How crystals of space group Cm that contain sulfur compare in shear modulus and formation energy

What follows are the calculated shear modulus and formation energy of 7 crystals of space group Cm that contain sulfur. The method was PET-OMAD-S, and the program was UPET 0.3.1.

```
crystal      shear modulus (GPa)  formation energy (eV/atom)
Sb4AsPS4                      22                      -0.183
Cu2HgSnSeS3                   21                      -0.315
KNaAg4S3                      12                      -0.452
Mg2CdHg3S6                    16                      -0.668
ScSbTe2S                      16                      -0.770
Mg4Te3S                       12                      -0.945
Mg5TeSe2S2                    41                      -1.228
```

The shear modulus and the formation energy do not follow each other in any obvious way.